## Calculated mean nearest-neighbour distance and density of states near the Fermi level of crystals that contain aluminium

Calculations with r2SCAN+D4 in VASP 6.6.1 gave the mean nearest-neighbour distance and density of states near the Fermi level of 13 crystals that contain aluminium, which are collected in this table. The column of mean atomic mass was derived from the formulas alone.

| crystal | mean nearest-neighbour distance (Å) | DOS within 0.2 eV of the Fermi level (states/eV per atom) | mean atomic mass (u) |
|---|---|---|---|
| Al4AsN3 (Cm) | 1.9645 | 0.025 | 28.1 |
| AlGa4As3N2 (R3m) | 2.1643 | 0.063 | 55.9 |
| BaAlCuH6 (F-43m) | 1.9142 | 0.071 | 26.0 |
| Al4As3N (Amm2) | 2.1814 | 0.077 | 43.3 |
| AlB2PN2 (P3m1) | 1.7181 | 0.118 | 17.9 |
| BaAlAuH6 (F-43m) | 1.9504 | 0.120 | 40.8 |
| AlGa4Sb3N2 (R3m) | 2.2590 | 0.138 | 69.9 |
| Al4SbN3 (Cm) | 1.9642 | 0.227 | 34.0 |
| BaAl4 (I4/mmm) | 2.8564 | 0.243 | 49.1 |
| Al2Cu (antifluorite) | 2.4731 | 0.267 | 39.2 |
| Al2AsP (R-3m) | 2.5434 | 0.281 | 40.0 |
| Al2Au (antifluorite) | 2.5923 | 0.293 | 83.6 |
| Al3Cu (C2/m) | 2.6500 | 0.322 | 36.1 |

- Crystals with a higher density of states near the Fermi level mostly had a larger mean nearest-neighbour distance as well.
- The tendency did not hold for AlB2PN2 and Al4AsN3. AlB2PN2 had a density of states near the Fermi level of 0.118 states/eV per atom and a mean nearest-neighbour distance of 1.7181 Å, while Al4AsN3 had 0.025 states/eV per atom and 1.9645 Å, so the higher density of states near the Fermi level came with the smaller mean nearest-neighbour distance.
- Another exception concerned BaAlAuH6 and AlGa4As3N2. Although BaAlAuH6 had the higher density of states near the Fermi level, at 0.120 states/eV per atom against 0.063 states/eV per atom, its mean nearest-neighbour distance was smaller, at 1.9504 Å against 2.1643 Å for AlGa4As3N2.
- Averaged over the 6 crystals that contain nitrogen, the density of states near the Fermi level was 0.108 states/eV per atom. For the rest it was 0.228 states/eV per atom.